Comparing surface energy and density of states near the Fermi level across films with (110) faces

All of the numbers in the following table come from calculations with PBEsol, run in FLEUR MaX-R8.1. They give the surface energy and density of states near the Fermi level of 14 films with (110) faces.

| crystal | crystal structure | film | surface energy (J/m²) | DOS within 0.2 eV of the Fermi level (states/eV per atom) |
|---|---|---|---|---|
| AlRu(110) | CsCl type | 4.2 Å | 2.7 | 1.50 |
| AlCo(110) | CsCl type | 10.0 Å | 2.4 | 0.60 |
| FePt(110) | P4/mmm | 5.7 Å | 2.6 | 1.02 |
| ZrHfC2(110) | P4/mmm | 7.0 Å | 1.9 | 0.19 |
| MgNi2Sn(110) | Heusler | 12.9 Å | 1.2 | 0.50 |
| AlPd(110) | CsCl type | 10.8 Å | 1.4 | 0.34 |
| NiRuSi2(110) | P4/mmm | 8.2 Å | 1.3 | 0.56 |
| TiTa2C3(110) | I4/mmm | 8.8 Å | 1.8 | 0.24 |
| Al2NiCu(110) | P4/mmm | 4.1 Å | 1.5 | 0.37 |
| Al2RhRu(110) | P4/mmm | 8.4 Å | 2.5 | 0.64 |
| Fe3Co(110) | P4/mmm | 7.9 Å | 2.8 | 0.81 |
| Cu(110) | fcc | 5.0 Å | 1.9 | 0.35 |
| TiMoSi2(110) | P2_1/m | 9.2 Å | 2.2 | 0.63 |
| ZnCu(110) | CsCl type | 6.2 Å | 1.4 | 0.38 |

Reading down the column, we find that the surface energy is highest for Fe3Co(110), at 2.8 J/m², and lowest for MgNi2Sn(110), at 1.2 J/m². There is a clear trend between the surface energy and the density of states near the Fermi level. On the whole, the crystals with a higher surface energy also show a higher density of states near the Fermi level. We should not expect the rule to hold for every pair. For ZrHfC2(110) and MgNi2Sn(110), the surface energy values are 1.9 J/m² and 1.2 J/m², so ZrHfC2(110) has the higher one, but the density of states near the Fermi level values are 0.19 states/eV per atom and 0.50 states/eV per atom, and the density of states near the Fermi level of ZrHfC2(110) is lower.